## Data set of crystals that contain gold with band gaps

Listed below are the band gaps of 6 crystals that contain gold, as calculated with LDA in VASP 6.6.1. These calculations start from structures that had already been relaxed with PBE+D3(BJ). No calculation is needed for the mean atomic mass, which follows from the formula alone.

| crystal | mean atomic mass (u) | band gap (eV) |
|---|---|---|
| AuBr (P4_2/ncm) | 138.4 | 1.4 |
| AlAuCl4 (C2/m) | 61.0 | 1.3 |
| GaAuCl4 (C2/m) | 68.1 | 0.8 |
| AuHg3S2 (Pmma) | 143.8 | 0.0 |
| AuHg3O2 (Pmma) | 138.5 | 0.0 |
| Au2Hg6SO3 (Pmm2) | 139.8 | 0.0 |

- AuBr and Au2Hg6SO3 have nearly the same mean atomic mass (138.4 u and 139.8 u) but clearly different band gap: 1.4 eV against 0.0 eV.
- A higher mean atomic mass usually comes with a smaller band gap in this table, with some exceptions.
- Not every pair follows this. AuBr has a higher mean atomic mass than AlAuCl4, 138.4 u against 61.0 u, yet its band gap is larger: 1.4 eV against 1.3 eV.
- For the crystals that contain mercury, 3 in number, the mean band gap is 0.0 eV. The rest come to 1.2 eV.